### Calculated gap between filled and empty levels, defect formation energy and outward shift of the neighbours of point defects in crystals that contain carbon

Listed below are 12 point defects in crystals that contain carbon, each with its gap between filled and empty levels, defect formation energy and outward shift of the neighbours, all calculated with r2SCAN as implemented in VASP 6.6.1.

| crystal | crystal structure | defect | gap between filled and empty levels (eV) | defect formation energy (eV) | mean outward shift of neighbours (Å) |
|---|---|---|---|---|---|
| HfSiC2 | R3m | Si-on-Hf antisite, cell of 28 atoms | 1.62 | 0.3 | -0.181 |
| SiGe2C3 | Cm | Si-on-C antisite (site 3 of 3), cell of 36 atoms | 0.34 | 0.8 | 0.278 |
| MgGeCS | Pmm2 | S-on-Ge antisite, cell of 32 atoms | 0.75 | 1.9 | -0.159 |
| Hf2Si3C5 | P3m1 | Si-on-C antisite (site 4 of 5), cell of 30 atoms | 1.06 | 2.0 | 0.276 |
| Si6GeC5 | P31m | Si-on-C antisite (site 2 of 2), cell of 36 atoms | 1.57 | 2.3 | 0.258 |
| Si4SnC5 | R3m | Sn-on-Si antisite (site 1 of 4), cell of 40 atoms | 1.08 | 2.6 | 0.181 |
| TiSi4C5 | Cm | C-on-Si antisite (site 4 of 4), cell of 30 atoms | 1.60 | 4.1 | -0.216 |
| SiC | P6_3mc | Si-on-C antisite (site 2 of 2), cell of 32 atoms | 0.86 | 4.6 | 0.213 |
| CO2 | P4_12_12 | C vacancy, cell of 23 atoms | 0.00 | 5.2 | 0.097 |
| GeC7 | P-43m | Ge-on-C antisite (next to 3 C and 1 Ge), cell of 64 atoms | 1.89 | 5.2 | 0.237 |
| SiSnC2 | P-4m2 | Sn vacancy, cell of 31 atoms | 0.17 | 5.3 | 0.028 |
| HfTi2Si3C6 | P31m | Ti vacancy, cell of 35 atoms | 0.00 | 7.9 | -0.008 |

Comparing the defect formation energy with the outward shift of the neighbours across the table reveals no consistent pattern. Defect energies are reported for neutral defects, with atoms exchanged against the pure elements.